## Silicon-doped crystals and their calculated substitution energy, distance to the site's neighbours and change in volume per atom

We take 16 silicon-doped crystals and compare their substitution energy, distance to the site's neighbours and change in volume per atom, calculated with PET-OMat-S using UPET.

| crystal | crystal structure | defect | substitution energy (eV) | mean distance to neighbours (Å) | change in volume (%) |
|---|---|---|---|---|---|
| Ag4SnBi | F-43m | Si-doped, cell of 24 atoms | 0.9 | 3.379 | -2.20 |
| CuBi | NiAs type | Si-doped, cell of 32 atoms | 0.4 | 2.536 | -1.84 |
| Al3Ga2In3N8 | P3m1 | Si-doped, cell of 48 atoms | -0.8 | 1.811 | -0.78 |
| CdGeAs2 | I-42d | Si-doped, cell of 32 atoms | 0.9 | 2.492 | -0.52 |
| ZnAl | R-3m | Si-doped, cell of 32 atoms | 0.6 | 2.814 | -0.43 |
| In2AsP | Pmn2_1 | Si-doped, cell of 32 atoms | 1.3 | 2.582 | -0.25 |
| AlInAsP | P3m1 | Si-doped, cell of 36 atoms | 1.4 | 2.501 | -0.10 |
| AlGa5As6 | P3m1 | Si-doped, cell of 36 atoms | 1.0 | 2.426 | -0.05 |
| AlGa2As3 | Cm | Si-doped, cell of 24 atoms | 1.3 | 2.442 | -0.05 |
| GaSb | zinc blende | Si-doped, cell of 32 atoms | 1.0 | 2.653 | 0.09 |
| Cu | fcc | Si-doped, cell of 27 atoms | -0.3 | 2.551 | 0.26 |
| TaGaCd2P4 | Pmm2 | Si-doped, cell of 32 atoms | 1.9 | 2.588 | 0.34 |
| Ca2SnPCl3 | P4/mmm | Si-doped, cell of 28 atoms | 1.6 | 2.885 | 0.98 |
| AlP | wurtzite | Si-doped, cell of 36 atoms | 2.3 | 2.404 | 1.05 |
| Sc3Te3N | P-62m | Si-doped, cell of 28 atoms | 3.5 | 2.692 | 2.33 |
| HfNbC2 | P-6m2 | Si-doped, cell of 36 atoms | 1.9 | 2.475 | 2.83 |

Crystals with a larger change in volume per atom tend to have a higher substitution energy as well, though not in every case. Take Si-doped Cu and Si-doped In2AsP: the change in volume per atom is larger for Si-doped Cu (0.26 % against -0.25 %), but the substitution energy is lower (-0.3 eV against 1.3 eV).

Si-doped GaSb and Si-doped AlInAsP likewise go against the tendency. Although Si-doped GaSb has a larger change in volume per atom than Si-doped AlInAsP (0.09 % and -0.10 %), the substitution energy of Si-doped GaSb is lower (1.0 eV and 1.4 eV). The highest substitution energy belongs to Si-doped Sc3Te3N, at 3.5 eV, and the lowest substitution energy to Si-doped Al3Ga2In3N8, at -0.8 eV.